Each row of the table below is one of 10 films with (11-20) faces that contain arsenic. The columns give the surface energy and minimum direct gap, which we calculated with PBEsol in VASP 6.6.1.

```
crystal,crystal structure,film,surface energy (J/m²),minimum direct gap (eV)
AsP(11-20),R3m,9.1 Å,0.62,0.15
Cd2AsCl(11-20),P3m1,8.9 Å,0.15,0.70
BeGeAs2(11-20),P3m1,9.5 Å,0.74,0.72
MgSiAs2(11-20),P3m1,8.0 Å,0.33,0.75
GaTlAsP(11-20),P3m1,6.1 Å,0.42,0.87
AlBAsN(11-20),R3m,9.8 Å,1.19,0.88
AlInAs2(11-20),P3m1,16.6 Å,0.55,0.95
Ga2InAs3(11-20),P3m1,8.2 Å,0.58,1.06
Ga4InAs5(11-20),R3m,8.1 Å,0.61,1.15
AlGa2In2As5(11-20),R3m,8.2 Å,0.59,1.17
```

We also compared the surface energy with the minimum direct gap, but in this table the two showed no clear relation.